**Computed formation energy, mean nearest-neighbour distance and density for crystals of space group I-4m2 that contain selenium**

We ran PBE in GPAW 26.7.0 on 10 crystals of space group I-4m2 that contain selenium. What came out is the formation energy, mean nearest-neighbour distance and density you see in the table.

| crystal | formation energy (eV/atom) | mean nearest-neighbour distance (Å) | density (g/cm³) |
|---|---|---|---|
| Ge4TeSeS2 | -0.1366 | 2.7199 | 5.2 |
| CaZrAu2Se4 | -0.7879 | 2.7371 | 7.0 |
| GeP2Se4 | 0.0903 | 2.5838 | 5.0 |
| GeBiSbSe4 | -0.1921 | 2.8604 | 6.2 |
| Cd2HgSe3 | -0.4994 | 2.6857 | 6.1 |
| ScGeSbSe4 | -0.6677 | 2.7458 | 5.2 |
| ZnCd2Se3 | -0.6452 | 2.5879 | 5.3 |
| ZnHg2Se3 | -0.3846 | 2.6055 | 6.9 |
| Zn2CdSe2S | -0.6933 | 2.4683 | 5.0 |
| In2CdSe4 | -0.3782 | 2.7027 | 6.0 |

In this set of crystals, the formation energy and the density don't show a clear connection.